A comparison of crystals of three elements by band gap and effective electron mass

The table below lists the band gap and effective electron mass of 9 crystals of three elements, all of which I calculated with PBEsol in VASP 6.6.1.

```
crystal           band gap (eV)  electron mass (mₑ)
ZnCd2Te3 (Imm2)           0.760                0.06
In2BrN (R3m)              0.544                0.08
YIn3N4 (C2/m)             0.592                0.11
Sr2GeTe3 (P-3m1)          0.902                0.20
Al8As5P3 (R3m)            1.180                0.32
AgAuO (Cmme)              0.387                0.43
CuCrO2 (C2/m)             1.172                0.89
PbTiO3 (I4/m)             2.175                1.03
VInO4 (I4_1/a)            1.603                1.11
```

As far as I can see, the band gap tends to be larger where the effective electron mass is larger, with some exceptions. For AgAuO and ZnCd2Te3, the relation is reversed. The effective electron mass of AgAuO is larger (0.43 mₑ against 0.06 mₑ), but its band gap is smaller (0.387 eV against 0.760 eV).

The band gaps in this report come from PBEsol, which usually gives smaller values than measurements do.